This table collects calculated volume per atom and Poisson's ratio for 8 crystals that contain manganese, obtained with PET-OMat-S in UPET 0.3.1.

```
crystal     structure  volume per atom (Å³)  Poisson's ratio
Mn3Co3AsP2        P-6                 11.84             0.29
MnFeCo3Pt3       P4mm                 13.15             0.23
MnW         CsCl type                 13.50             0.41
MnCoPdPt         Pmmm                 13.84             0.24
Mn2Ir7          P-31m                 14.13             0.20
Mn2CoCuSn2      P-6m2                 15.42             0.43
MnCoSb          I-4m2                 16.38             0.34
LaMnPb2        I4/mmm                 27.74             0.28
```

The Poisson's ratio and the volume per atom appear unrelated across these crystals. Of all entries, Mn2CoCuSn2 has the highest Poisson's ratio (0.43) and Mn2Ir7 the lowest Poisson's ratio (0.20).